# Calculated elastic constant C13 and volume per atom for crystals that contain gallium

Below are the elastic constant C13 and volume per atom for 17 crystals that contain gallium. All values were calculated with PBEsol using the unnamed code.

| crystal | structure | C13 (GPa) | volume per atom (Å³) |
|---|---|---|---|
| CaGaAsO | P6_3mc | 35.09 | 18.59 |
| GaInSe3 | R32 | 43.73 | 23.33 |
| Ga3In2N5 | I-4m2 | 133.63 | 12.91 |
| GaBP2 | R3m | 50.57 | 15.63 |
| ScGaN2 | P3m1 | 118.40 | 12.74 |
| Ga2SbP | I-42d | 47.46 | 23.89 |
| AlGaSbP | R3m | 33.34 | 24.27 |
| Lu2AlGaO6 | R3 | 124.29 | 11.25 |
| Ga2InSb3 | I-4m2 | 35.97 | 30.52 |
| Mg2VGaP4 | I-4 | 59.36 | 21.79 |
| Mg2GaIn3O8 | R-3m | 93.47 | 12.22 |
| GaAlAs2 | P4/mmm | 48.74 | 18.37 |
| MgGaInSe4 | R3m | 29.56 | 25.26 |
| AlGa2InSb4 | P3m1 | 24.76 | 30.20 |
| Ga5SbAs3P | R3m | 32.64 | 23.28 |
| GaIn2P3 | P3m1 | 39.72 | 23.62 |
| GaCuHg2Se4 | I-4 | 51.81 | 24.86 |

In most cases, a crystal with a higher elastic constant C13 has a smaller volume per atom. The tendency does not hold for GaCuHg2Se4 and CaGaAsO: GaCuHg2Se4 has the higher elastic constant C13, 51.81 GPa against 35.09 GPa, but a larger volume per atom, 24.86 Å³ against 18.59 Å³.

Averaged over the 5 crystals that contain antimony, the elastic constant C13 is 34.83 GPa, compared with 69.03 GPa for the rest. Ga3In2N5 has the highest elastic constant C13 in the table, 133.63 GPa, and AlGa2InSb4 the lowest, 24.76 GPa.

Some of the crystals here exist only on paper, and calculations such as these do not reveal which of them can be made.